We calculate the maximum zone-centre phonon frequency without LO shift and volume per atom of 7 crystals that contain fluorine with PET-MAD-S 1.6 in UPET and collect the values in the table below. We obtain the mean atomic mass from the formula, not from the calculations.

| crystal | structure | max. phonon at Γ, no LO shift (cm⁻¹) | volume per atom (Å³) | mean atomic mass (u) |
|---|---|---|---|---|
| Na2Li3F5 | I4/mmm | 595.4 | 10.0 | 16.2 |
| AgHF2 | R-3m | 1438.7 | 13.8 | 36.7 |
| CsWN2F | P4/mmm | 489.8 | 14.4 | 72.8 |
| MgHfF6 | R-3 | 649.3 | 15.7 | 39.6 |
| Mg2AsF | R3m | 416.2 | 18.4 | 35.6 |
| RbK3F4 | Cmmm | 270.9 | 19.7 | 34.8 |
| BaCaCl2F2 | R-3m | 282.5 | 23.7 | 47.7 |

In most pairs of crystals, the one with the larger volume per atom has the lower maximum zone-centre phonon frequency without LO shift. AgHF2 breaks the pattern relative to Na2Li3F5. Its volume per atom is larger (13.8 Å³ against 10.0 Å³), and still its maximum zone-centre phonon frequency without LO shift is higher (1438.7 cm⁻¹ against 595.4 cm⁻¹).